The values of maximum zone-centre phonon frequency without LO shift, elastic constant C44, effective electron mass and elastic constant C11 in this table are calculated, not measured. They come from PBEsol runs in GPAW for 11 crystals of two elements.

```
crystal    structure  max. phonon at Γ, no LO shift (cm⁻¹)  C44 (GPa)  electron mass (mₑ)  C11 (GPa)
SiO2          P3_221                                  1131         53                 0.5      73.69
Si5Sn3         P-43m                                   425         52                 0.2     109.64
TiO2        I4_1/amd                                   627         46                 0.6     359.67
Mg3P2          P-3m1                                   339         33                 0.3     117.95
ZnTe     zinc blende                                   184         33                 0.1      71.97
NaH        rock salt                                   524         23                 0.5      49.41
CdS         wurtzite                                   298         15                 0.1      86.98
K3Bi           Fm-3m                                   112         14                 0.1      16.55
NaCl       rock salt                                   169         12                 0.4      57.54
MgTe        wurtzite                                   262         10                 0.2      52.42
LiCl        wurtzite                                   372          8                 0.5      36.43
```

In this table, the maximum zone-centre phonon frequency without LO shift tends to be higher where the effective electron mass is larger. Compare NaCl with CdS. The effective electron mass of NaCl is larger, at 0.4 mₑ versus 0.1 mₑ. Its maximum zone-centre phonon frequency without LO shift, at 169 cm⁻¹ versus 298 cm⁻¹, is lower all the same.